The table below lists the mean nearest-neighbour distance and band gap of 12 crystals that contain titanium, all calculated with LDA+U in SIESTA. These results don't settle whether all of the crystals can be made. Some are known only from calculations.

| crystal | mean nearest-neighbour distance (Å) | band gap (eV) |
|---|---|---|
| HfTi2Pb3O9 (P4mm) | 2.0703 | 1.93 |
| Ca3Ti2SnO9 (Cmmm) | 2.0523 | 2.86 |
| Ba2TiPbO6 (Fm-3m) | 2.1644 | 1.40 |
| ZrTiPb2O6 (P4/mmm) | 2.1350 | 1.97 |
| BaCaTiO4 (I4mm) | 2.0976 | 2.09 |
| Sr3Ti2SnO9 (Cmmm) | 2.0984 | 2.80 |
| TiO2 (fluorite) | 2.0742 | 1.71 |
| Ba3TiO5 (I4/mcm) | 2.2060 | 2.42 |
| TiGeO4 (Cmmm) | 1.9137 | 1.29 |
| Ba3Ti2SnO9 (Cmmm) | 2.1430 | 2.65 |
| Ti2BrN2F (Pmm2) | 2.1017 | 1.09 |
| Ba2TiSnO6 (Fm-3m) | 2.1537 | 2.82 |

Comparing the mean nearest-neighbour distance with the band gap across the table, there is no clear pattern. Going down the group in Ca3Ti2SnO9 2.86 eV, Sr3Ti2SnO9 2.80 eV, Ba3Ti2SnO9 2.65 eV, the band gap falls with each step.